This entry collects surface energy and mean nearest-neighbour distance of 14 films that contain yttrium. We calculated everything with MACE-MPA-0, using MACE 0.3.16.

| crystal | crystal structure | film | surface energy (J/m²) | mean nearest-neighbour distance (Å) |
|---|---|---|---|---|
| CaYAgGe(100) | C2/m | 16.6 Å | 0.59 | 2.8902 |
| YTe(11-20) | NiAs type | 8.5 Å | 0.66 | 3.0325 |
| YAs(001) | rock salt | 8.7 Å | 0.75 | 2.8724 |
| LaY3P4(100) | I4/mmm | 5.8 Å | 0.75 | 2.7945 |
| Y2In(11-20) | P6_3/mmc | 5.3 Å | 0.82 | 3.2200 |
| YNbO4(001) | P2/c | 10.5 Å | 0.84 | 1.9729 |
| NdY(11-20) | R-3m | 3.6 Å | 1.02 | 3.5233 |
| YScN2(110) | P4/mmm | 7.1 Å | 1.05 | 2.2820 |
| YNi(001) | Pnma | 5.4 Å | 1.14 | 2.6022 |
| LaYO3(11-20) | P-3m1 | 5.7 Å | 1.17 | 2.2489 |
| Y3C2I(11-20) | P-3m1 | 5.6 Å | 1.24 | 2.5085 |
| YNi2Ge2(100) | I4/mmm | 4.1 Å | 1.33 | 2.4375 |
| YNi2Si2(100) | I4/mmm | 5.9 Å | 1.68 | 2.4091 |
| YNiC2(010) | Amm2 | 4.5 Å | 2.04 | 1.7724 |

The surface energy of YNiC2(010) is highest in the table at 2.04 J/m², while that of CaYAgGe(100) is lowest at 0.59 J/m². Mean nearest-neighbour distance and surface energy tend to move in opposite directions here: where the mean nearest-neighbour distance is larger, the surface energy is mostly lower. Not every pair follows it. For Y3C2I(11-20) the mean nearest-neighbour distance is 2.5085 Å and for YNbO4(001) it is 1.9729 Å, but the surface energy of Y3C2I(11-20) (1.24 J/m²) is higher than that of YNbO4(001) (0.84 J/m²). Likewise for NdY(11-20) and YAs(001): with 3.5233 Å against 2.8724 Å, NdY(11-20) has the larger mean nearest-neighbour distance, yet NdY(11-20) is the one whose surface energy is higher (1.02 J/m² vs. 0.75 J/m²).